# Calculated density of states near the Fermi level and work function for films that contain silicon

For 11 films that contain silicon, PBE calculations in ABINIT yield the density of states near the Fermi level and work function shown in the table. These calculations use structures previously relaxed with PBEsol.

| crystal | crystal structure | film | DOS within 0.2 eV of the Fermi level (states/eV per atom) | work function (eV) |
|---|---|---|---|---|
| Pt2Si(100) | I4/mmm | 5.9 Å | 0.366 | 4.998 |
| TaMoSi2Ge2(100) | – | 8 Å, Ge at the surface | 0.592 | 4.194 |
| SiC(10-10) | NiAs type | 9.9 Å | 0.414 | 5.987 |
| PtSi(001) | Pnma | 14.8 Å | 0.347 | 4.745 |
| Yb2SiSb(001) | – | 8 Å, Sb at the surface | 1.409 | 3.064 |
| TaPdMoSi2Ge(100) | – | 8 Å, Pd at the surface | 0.712 | 4.460 |
| Rh3Si2(0001) | – | 10 Å, Rh at the surface | 0.545 | 4.560 |
| YbSi(001) | – | 8 Å, Si at the surface | 1.878 | 3.314 |
| TiPdSi2(010) | Pmc2_1 | 9.5 Å | 0.557 | 4.644 |
| WSi2(001) | I4/mmm | 15.7 Å | 0.363 | 4.495 |
| PtRh2Si2(0001) | – | 10 Å, Pt at the surface | 0.275 | 4.758 |

The work function and the density of states near the Fermi level mostly move in opposite directions across the table. The trend fails for SiC(10-10) against PtSi(001): SiC(10-10) leads in work function (5.987 eV against 4.745 eV), but its density of states near the Fermi level is higher (0.414 states/eV per atom against 0.347 states/eV per atom). At 5.987 eV, the work function of SiC(10-10) is the largest in the set. Yb2SiSb(001) has the smallest, 3.064 eV.